Calculated mean nearest-neighbour distance and density of crystals of space group Amm2 that contain tungsten

Listed below are 13 crystals of space group Amm2 that contain tungsten together with their mean nearest-neighbour distance and density. Each value is the result of an r2SCAN calculation performed in VASP.

```
crystal	mean nearest-neighbour distance (Å)	density (g/cm³)
WMoO5	1.897	6.5
Ti3VW2N6	2.108	9.4
CrW2CN2	2.135	13.2
VW2N3	2.138	13.1
TaWMo2N4	2.178	12.3
TaW3N4	2.188	15.9
TaW2CN2	2.195	15.6
TaCr2WP4	2.375	9.0
Cu5IrWMo	2.542	12.5
Zr2VW3Si3	2.569	10.1
WMoSi3Ge	2.600	8.8
WMo	2.738	14.7
TaNb2W3	2.753	15.1
```

For the crystals listed, the mean nearest-neighbour distance gives no reliable indication of the density.